The table lists the volume per atom, band gap and density of 9 crystals that contain cadmium, calculated at the BLYP+D3 level with SIESTA 5.4.2. Values of the mean atomic mass follow from the formula of each crystal and are not calculation results.

<table>
<tr><th>crystal</th><th>structure</th><th>volume per atom (Å³)</th><th>band gap (eV)</th><th>density (g/cm³)</th><th>mean atomic mass (u)</th></tr>
<tr><td>ZnCd2Te3</td><td>Cm</td><td>33.8</td><td>0.593</td><td>5.52</td><td>112</td></tr>
<tr><td>ZnCdCl4</td><td>C2/m</td><td>23.1</td><td>3.618</td><td>3.83</td><td>53</td></tr>
<tr><td>MgCdCl4</td><td>C2/m</td><td>23.7</td><td>3.853</td><td>3.25</td><td>46</td></tr>
<tr><td>Mg2Zn3Cd2O7</td><td>R3m</td><td>13.8</td><td>0.230</td><td>5.00</td><td>42</td></tr>
<tr><td>ZnCdTeSe</td><td>Pmm2</td><td>29.1</td><td>0.548</td><td>5.48</td><td>96</td></tr>
<tr><td>Zn3CdSeS3</td><td>Cm</td><td>22.3</td><td>1.455</td><td>4.51</td><td>60</td></tr>
<tr><td>Zn3CdTeS3</td><td>R3m</td><td>23.8</td><td>0.184</td><td>4.65</td><td>67</td></tr>
<tr><td>ZnCdO2</td><td>Cmmm</td><td>15.2</td><td>0.225</td><td>5.73</td><td>52</td></tr>
<tr><td>Cd6SeS5</td><td>Cm</td><td>26.2</td><td>1.100</td><td>4.82</td><td>76</td></tr>
</table>

The largest band gap in the table, 3.853 eV, belongs to MgCdCl4, and the smallest, 0.184 eV, to Zn3CdTeS3. The density generally runs counter to the band gap, being lower in crystals whose band gap is larger. This tendency is not without exceptions. Although ZnCd2Te3 has the larger band gap (0.593 eV against 0.184 eV for Zn3CdTeS3), its density of 5.52 g/cm³ is higher than that of Zn3CdTeS3, 4.65 g/cm³. The mean band gap is 0.442 eV for the 3 crystals that contain tellurium and 1.747 eV for all others.